The data set covers 16 point defects in crystals that contain cadmium. For each of them it gives the change in volume per atom and distance to the site's neighbours, calculated with r2SCAN using the unnamed plane-wave code.

```
crystal      crystal structure                      defect  change in volume (%)  mean distance to neighbours (Å)
AlCdBiTe                   R3m  Br-doped, cell of 28 atoms                   1.2                            2.937
Zn5CdTeSe5                  Cm                    6.67% Cu                  -0.7                            2.429
MgCd2Hg2Te5              I-4m2  Se-doped, cell of 30 atoms                  -1.2                            2.710
CdSiP2                   I-42d  Se-doped, cell of 32 atoms                   2.4                            2.511
CdGeP2                   I-42d  Cl-doped, cell of 32 atoms                   1.8                            2.768
Cd8Se3S5                  P3m1                    4.17% Al                  -0.2                            2.422
Cd5S4O                   I-4m2  Te-doped, cell of 30 atoms                   2.2                            2.768
CdCu2GeTe4               I-42m  Ga-doped, cell of 40 atoms                  -0.1                            2.692
ZnCd2Te3                  Imm2  Ga-doped, cell of 30 atoms                   0.0                            2.795
MgCdHg3S5                 Imm2                    16.7% Ag                  -1.2                            2.518
CdGeAs2                  I-42d  In-doped, cell of 40 atoms                   1.0                            2.667
ZnCd2S3                   Imm2   P-doped, cell of 30 atoms                   0.2                            2.459
Th8Cd3Cu                  P422  Ga-doped, cell of 24 atoms                  -0.9                            2.775
Zn4CdTe4Se                Imm2  Sb-doped, cell of 50 atoms                   0.9                            2.978
MgCdSeS                   Pmm2  Br-doped, cell of 32 atoms                   1.9                            2.835
CdO                  rock salt                     3.7% As                   2.6                            2.561
```

A close match in distance to the site's neighbours does not mean a close match in change in volume per atom. Se-doped CdSiP2 has 2.511 Å and MgCdHg3S5 with 16.7% Ag 2.518 Å, yet the change in volume per atom is 2.4 % for the one and -1.2 % for the other. No clear connection between distance to the site's neighbours and change in volume per atom can be seen in these data.